## Surface energy and minimum direct gap of films that contain nitrogen

Listed are 16 films that contain nitrogen together with their surface energy and minimum direct gap. The values were calculated in VASP 6.6.1 with PBE.

| crystal | crystal structure | film | surface energy (J/m²) | minimum direct gap (eV) |
|---|---|---|---|---|
| MgTiN2(001) | Pnma | 3.6 Å | 1.31 | 2.2 |
| AlGa2N3(010) | Imm2 | 19.1 Å | 1.72 | 2.1 |
| SiGeN2O(010) | Cm | 9.0 Å | 1.76 | 1.8 |
| In2PN(11-20) | P3m1 | 3.9 Å | 0.35 | 1.6 |
| AlB2N3(100) | I-4m2 | 6.8 Å | 2.01 | 1.5 |
| In5AsN4(100) | Imm2 | 3.7 Å | 0.64 | 1.5 |
| TaAlN2O(010) | Cc | 9.2 Å | 1.54 | 1.4 |
| Ga3InN4(010) | Cm | 6.6 Å | 1.38 | 1.2 |
| ScAl2GaN4(110) | P4mm | 4.3 Å | 0.96 | 1.0 |
| YScInN3(11-20) | P3m1 | 10.1 Å | 1.86 | 1.0 |
| Ga3AsPN(11-20) | P3m1 | 5.6 Å | 0.47 | 0.9 |
| Sc4InN5(110) | I4/mmm | 9.1 Å | 1.03 | 0.9 |
| GaInAsN(11-20) | R3m | 7.6 Å | 0.52 | 0.6 |
| Sc3InN4(010) | P2_1/m | 4.9 Å | 2.45 | 0.5 |
| YSc2In2N5(110) | I4mm | 9.4 Å | 0.81 | 0.4 |
| ScAlN2(11-20) | R-3m | 4.6 Å | 2.83 | 0.3 |

Of all entries, the minimum direct gap is largest for MgTiN2(001) and smallest for ScAlN2(11-20), the values being 2.2 eV and 0.3 eV respectively. For this set of crystals, knowing the surface energy gives little indication of the minimum direct gap. For the subset of 6 crystals that contain scandium, the average minimum direct gap amounts to 0.7 eV, whereas the other crystals give an average of 1.5 eV.